## A table of minimum optical phonon frequency and mean nearest-neighbour distance for crystals of three elements

We calculated the minimum optical phonon frequency and mean nearest-neighbour distance for 8 crystals of three elements, using SevenNet-l3i5 in SevenNet 0.13.0, and collected the results in the table that follows.

```
crystal  structure  min. optical phonon at Γ (cm⁻¹)  mean nearest-neighbour distance (Å)
InNi4Si      P-6m2                              -83                               2.3773
LaAgO3        R-3c                              -68                               2.1964
TaNbSe5       P2/m                              -33                               2.4879
NaMgSb      P4/nmm                               60                               3.0040
Al2PtRh     P4/mmm                               65                               2.6267
LiZn2Tl     I4/mmm                               68                               2.8720
NiWO4         P2/c                               94                               1.9164
ZnCuO2    I4_1/amd                              119                               2.1302
```

Of all the crystals here, the minimum optical phonon frequency is highest for ZnCuO2 (119 cm⁻¹) and lowest for InNi4Si (-83 cm⁻¹). As far as this table goes, the minimum optical phonon frequency and the mean nearest-neighbour distance have no clear connection.

The way these tables are set up, imaginary phonon frequencies appear as negative values, so a single negative entry is enough to say the structure isn't stable in this form.